### On the lattice parameters a of crystals of space group P3m1 that contain antimony

In this section we turn to 10 crystals of space group P3m1 that contain antimony, whose lattice parameters a were calculated with SCAN using GPAW 26.7.0 and are set out in the table below. Unlike the other columns, the mean atomic mass requires no calculation of this kind, since it is fixed by the formula alone.

| crystal | mean atomic mass (u) | a (Å) |
|---|---|---|
| In2SbAs | 106.58 | 4.4408 |
| InAlSb2 | 96.33 | 4.4541 |
| In3SbAsP | 95.35 | 4.3517 |
| AlIn2SbAs2 | 88.04 | 4.2997 |
| AlInSbAs | 84.62 | 4.2805 |
| Ga2SbAs | 84.03 | 4.1526 |
| AlGa3SbAs3 | 72.83 | 4.0826 |
| Ga3SbAsP | 72.80 | 4.0665 |
| Al2SbAs | 62.66 | 4.1682 |
| AlGa3SbP3 | 56.35 | 3.9705 |

The lattice parameters a range from 3.9705 Å for AlGa3SbP3 up to 4.4541 Å for InAlSb2. The mean atomic mass broadly follows the lattice parameter a, so that crystals whose lattice parameter a is larger tend to have a mean atomic mass that is higher too. Compare Al2SbAs and AlGa3SbAs3. Although the lattice parameter a of Al2SbAs is larger (4.1682 Å against 4.0826 Å), its mean atomic mass (62.66 u) is lower than the 72.83 u of AlGa3SbAs3. Although the lattice parameter a of Ga2SbAs (4.1526 Å) is close to that of Al2SbAs (4.1682 Å), the two are clearly apart in mean atomic mass, with 84.03 u against 62.66 u.

Whether all of these crystals can be made is not something these calculations can tell, and several of them are known only on paper.